Calculated distance to the site's neighbours and change in volume per atom for tin-doped crystals

The distance to the site's neighbours and change in volume per atom shown here were calculated for 12 tin-doped crystals with UPET at the PET-MAD-S 1.6 level.

```
crystal,crystal structure,defect,mean distance to neighbours (Å),change in volume (%)
ZnAlInO4,R3m,"Sn-doped, cell of 28 atoms",2.02,3.575
WSi4C5,R3m,"Sn-doped, cell of 40 atoms",2.07,2.521
NbN,NiAs type,"Sn-doped, cell of 36 atoms",2.35,1.657
Cu3AsS4,P-43m,"Sn-doped, cell of 32 atoms",2.43,1.224
GaIn2P3,P3m1,"Sn-doped, cell of 24 atoms",2.52,0.080
Ga2AsP,Cm,"Sn-doped, +2% biaxial strain in the (010) plane, cell of 32 atoms",2.57,0.804
Ge,diamond,"Sn-doped, cell of 32 atoms",2.60,1.592
Al5Ag,C2/m,"Sn-doped, cell of 36 atoms",2.94,1.831
Nb3Si,Pm-3n,"Sn-doped, cell of 32 atoms",2.96,1.661
Au5Sb,R32,"Sn-doped, cell of 24 atoms",2.97,-0.472
Pb3SeS2,P-3m1,"Sn-doped, cell of 36 atoms",2.99,-0.300
Au2Bi,cubic Laves,"Sn-doped, cell of 24 atoms",3.35,-0.537
```

No crystal in the table exceeds the change in volume per atom of Sn-doped ZnAlInO4, 3.575 %, and none falls below that of Sn-doped Au2Bi, −0.537 %. For most crystals, the larger the distance to the site's neighbours, the smaller the change in volume per atom. Sn-doped Al5Ag and Sn-doped Cu3AsS4 go against this. Sn-doped Al5Ag has the larger distance to the site's neighbours (2.94 Å against 2.43 Å), yet its change in volume per atom, 1.831 %, is larger than that of Sn-doped Cu3AsS4, 1.224 %. Similar distance to the site's neighbours does not mean similar change in volume per atom: Sn-doped Nb3Si and Sn-doped Au5Sb have distances to the site's neighbours of 2.96 Å and 2.97 Å, yet changes in volume per atom of 1.661 % and −0.472 %.